Crystals that contain selenium and their calculated effective electron mass and minimum direct gap

This table gives the effective electron mass and minimum direct gap of 9 crystals that contain selenium, as obtained from PBE+D3 calculations carried out in CP2K. The crystal structures used here had been relaxed beforehand with PBE. The column with the mean atomic mass contains no calculated values. These follow from the formula of each crystal.

| crystal | mean atomic mass (u) | electron mass (mₑ) | minimum direct gap (eV) |
|---|---|---|---|
| Mg5SeS4 (R3m) | 33 | 0.23 | 2.50 |
| Zn5SeS4 (R3m) | 53 | 0.15 | 1.46 |
| Sn4SeS7 (R3m) | 65 | 0.43 | 0.97 |
| Cd5SeS4 (R3m) | 77 | 0.10 | 0.66 |
| Zn3CdSe4 (Pmm2) | 78 | 0.08 | 0.85 |
| Sn4Se5S3 (Cm) | 80 | 0.33 | 0.42 |
| BaSeS (Cc) | 83 | 0.30 | 1.06 |
| Cd6Te5Se (P31m) | 116 | 0.05 | 0.53 |
| Bi3SbTe5Se (Cm) | 147 | 0.14 | 0.51 |

Of all entries, Mg5SeS4 shows the largest minimum direct gap, at 2.50 eV, while Sn4Se5S3 shows the smallest minimum direct gap, at 0.42 eV. Looking down the table, one sees that the minimum direct gap mostly runs opposite to the mean atomic mass: crystals with a higher mean atomic mass usually have a smaller minimum direct gap. BaSeS is an exception to this trend: its mean atomic mass is higher than that of Cd5SeS4 (83 u against 77 u), yet its minimum direct gap is larger (1.06 eV against 0.66 eV).